The table lists the density and Fermi velocity of 10 elemental crystals, calculated with PBE+SOC in SIESTA 5.4.2.

```
crystal,structure,density (g/cm³),mean Fermi velocity (×10⁵ m/s)
Mg,fcc,1.76,11.55
Sc,fcc,3.02,2.54
Sb,Pm-3m,6.66,15.16
Mn,fcc,8.46,3.93
Cu,fcc,8.91,11.27
Mo,hcp,9.85,4.94
Mo,fcc,9.88,5.25
Mo,bcc,10.04,7.78
Pd,fcc,11.59,2.66
Rh,fcc,12.10,5.61
```

In this set of crystals, density and Fermi velocity appear to be unrelated. Rh has the highest density in the table (12.10 g/cm³). The lowest density is found for Mg (1.76 g/cm³).